Computed values for crystals of space group Pbcm: formation energy, maximum atomic spin moment and volume per atom

The table below lists the calculated formation energy, maximum atomic spin moment and volume per atom of 12 crystals of space group Pbcm, obtained with PBE in VASP.

| crystal | formation energy (eV/atom) | max. spin moment of an atom (μB) | volume per atom (Å³) |
|---|---|---|---|
| Lu3Ni2Ge2 | -0.727 | 0.00 | 18.5 |
| HfV2Si2 | -0.543 | 0.00 | 15.0 |
| HfCr2Si2 | -0.446 | 0.68 | 13.9 |
| HfAl2Co2 | -0.499 | 0.68 | 14.2 |
| CaVPt | -0.372 | 1.20 | 20.8 |
| Zr2AlFe | -0.271 | 1.44 | 18.1 |
| LaFeSb3 | -0.516 | 1.48 | 24.7 |
| HfMn2Si2 | -0.608 | 1.93 | 13.6 |
| Hf2CrGa3 | -0.329 | 2.09 | 17.0 |
| Hf2MnGa3 | -0.273 | 2.96 | 17.3 |
| Ca3Mn2Ga2 | -0.092 | 3.39 | 23.8 |
| MnFe2Ge2 | -0.022 | 3.42 | 13.4 |

There is a general trend for the formation energy to be higher where the maximum atomic spin moment is larger. Not every crystal follows this pattern. Compare HfMn2Si2 and HfCr2Si2, whose maximum atomic spin moment values are 1.93 μB and 0.68 μB, respectively. Although the maximum atomic spin moment of HfMn2Si2 is larger, its formation energy (-0.608 eV/atom) is lower than that of HfCr2Si2 (-0.446 eV/atom). On average, the maximum atomic spin moment comes to 2.92 μB for the 4 crystals that contain manganese and to 0.95 μB for the others. With PBE, volumes are usually a little too large, and the densities a little too low as a result.